Calculations with TPSS, run in VASP 6.6.1, gave the density and volume per atom of 15 crystals of space group P4/mmm, which are listed in the table.

```
crystal    density (g/cm³)  volume per atom (Å³)
ThY                    8.4                 31.80
Pb2TeS                 7.7                 31.09
Sb                     6.8                 29.57
AgPb                  11.2                 23.45
HfTa                  15.0                 19.86
BaSrF4                 4.5                 18.53
TiTa                  10.8                 17.55
BaTaPO2                7.3                 17.34
ZrHfB2                 8.4                 14.32
Ba2ScTaO6              7.0                 14.14
KLaSn2O6               6.2                 13.63
ZrHfC2                 9.5                 12.77
ZrTaC2                10.2                 12.01
HfTaC2                13.5                 11.76
TiTaC2                 9.8                 10.71
```

The volume per atom ranged from 10.71 Å³ for TiTaC2 to 31.80 Å³ for ThY, so these two crystals had the smallest and the largest volume per atom in the set. The values did not reveal any clear link between the volume per atom and the density. We computed each density from the mean atomic mass and the volume per atom: mass in u divided by volume in Å³, times 1.6605, gives the density in g/cm³.